We calculated the band gaps of 11 crystals that contain germanium with HSE06+D3(BJ), using VASP, and collected the results in the table. All structures had first been relaxed with a separate method, r2SCAN. You can get the mean atomic mass from the formula alone, without any calculation of the crystal.

| crystal | structure | band gap (eV) | mean atomic mass (u) |
|---|---|---|---|
| SiGe3O8 | Pmmm | 4.354 | 31.2 |
| SiGe3O8 | Immm | 4.406 | 31.2 |
| SiGe3O8 | Cmmm | 4.373 | 31.2 |
| SiGe3O8 | Pmm2 | 4.364 | 31.2 |
| LiGe2N3 | Cmc2_1 | 4.418 | 32.4 |
| ZnGeN2 | R-3m | 2.062 | 41.5 |
| MgZnGeS4 | Imma | 0.914 | 41.5 |
| SrGeO3 | cubic perovskite | 1.907 | 41.6 |
| SiGe11 | P3m1 | 0.880 | 68.9 |
| CdGeAs2 | I-42d | 0.452 | 83.7 |
| CsGeI3 | P4/mbm | 0.972 | 117.2 |

Where the mean atomic mass is higher, the band gap is usually smaller. An exception is LiGe2N3: its mean atomic mass is higher than that of SiGe3O8 (Pmmm) (32.4 u against 31.2 u), yet its band gap is larger (4.418 eV against 4.354 eV).

Averaged over the 5 crystals that contain oxygen, the band gap is 3.881 eV. The remaining crystals average 1.616 eV. The band gap ranges from 0.452 eV for CdGeAs2 up to 4.418 eV for LiGe2N3.